The table lists the maximum atomic spin moment and gap between filled and empty levels of 6 point defects in crystals that contain sodium, calculated with LAK in VASP 6.6.1. The crystal structures had been relaxed beforehand with r2SCAN.

| crystal | crystal structure | defect | max. spin moment of an atom (μB) | gap between filled and empty levels (eV) |
|---|---|---|---|---|
| NaSnP | P6_3mc | P interstitial, cell of 25 atoms | 0.19 | 0.000 |
| NaHS | P2_1/m | H interstitial, cell of 37 atoms | 0.31 | 0.908 |
| NaCl | rock salt | Cl interstitial, cell of 33 atoms | 0.39 | 1.465 |
| NaMgBO3 | C2/c | 25% Ge | 0.27 | 1.358 |
| Na2WO4 | spinel | Ta-doped, cell of 28 atoms | 0.21 | 0.000 |
| NaIO4 | I4_1/a | N-doped, cell of 24 atoms | 0.62 | 1.758 |

The maximum atomic spin moment ranges from 0.19 μB for the P interstitial in NaSnP to 0.62 μB for N-doped NaIO4. The maximum atomic spin moment and the gap between filled and empty levels tend to increase together across the table. A counterexample is the H interstitial in NaHS, whose maximum atomic spin moment of 0.31 μB is larger than the 0.27 μB of NaMgBO3 with 25% Ge, while its gap between filled and empty levels, 0.908 eV, is smaller than the 1.358 eV found for NaMgBO3 with 25% Ge.